### Densities across crystals of space group I4mm

Values for densities of 10 crystals of space group I4mm come from MACE-MPA-0 calculations run in MACE. Only the mean atomic mass is not a calculated value. It follows from the formula.

```
crystal     density (g/cm³)  mean atomic mass (u)
TaNbW3               16.281                 165.1
Cu2AgAuSn2            9.826                 111.6
HfTiPb2O6             8.896                  73.7
LaInRh2Sn             8.378                 115.7
AlCoRu                8.302                  62.3
LaBiTeO2              7.802                 101.5
LaRhGe3               7.535                  91.9
ZrNbCrN3              7.033                  46.4
TiAlCo                5.334                  44.6
VWO5                  4.277                  45.0
```

TaNbW3 tops the table in density with 16.281 g/cm³, while VWO5 sits at the bottom with 4.277 g/cm³. Where the density is higher, the mean atomic mass is mostly higher as well.

HfTiPb2O6 and LaBiTeO2 go against this: HfTiPb2O6 has the higher density (8.896 g/cm³ vs 7.802 g/cm³), yet its mean atomic mass is lower (73.7 u vs 101.5 u). LaBiTeO2 has heavier atoms than HfTiPb2O6 but is still less dense. Its atoms take up more room, 21.60 Å³ against 13.75 Å³, and with density being mean atomic mass over volume per atom, that settles it.